### Table of calculated lattice parameter a, density and band gap for crystals of space group C2/m that contain oxygen

Calculations with PBE+D4 in CP2K were carried out for 10 crystals of space group C2/m that contain oxygen. The table gives the resulting lattice parameter a, density and band gap.

| crystal | a (Å) | density (g/cm³) | band gap (eV) |
|---|---|---|---|
| NaLiCO3 | 8.456 | 2.274 | 4.401 |
| Li2CO3 | 8.522 | 2.258 | 4.496 |
| Na2CO3 | 8.904 | 2.508 | 4.015 |
| LiPH2O2 | 9.505 | 1.601 | 5.384 |
| AgPH2O2 | 9.724 | 3.584 | 2.146 |
| Mg3Zn2O5 | 10.045 | 4.802 | 2.279 |
| In3Cu5O4 | 10.250 | 5.991 | 0.000 |
| In3Au5O4 | 10.744 | 9.788 | 0.000 |
| BaBiO3 | 10.768 | 7.620 | 0.000 |
| GaBiO3 | 12.115 | 7.979 | 1.668 |

Crystals with a higher density tend to have a larger lattice parameter a as well, although the relation is not strict. Not every pair follows the trend, however. NaLiCO3 has a higher density than LiPH2O2, with 2.274 g/cm³ compared with 1.601 g/cm³, but its lattice parameter a of 8.456 Å is smaller than the 9.505 Å of LiPH2O2. For the 3 crystals that contain carbon, the lattice parameter a averages 8.627 Å. The corresponding figure for the other crystals is 10.450 Å.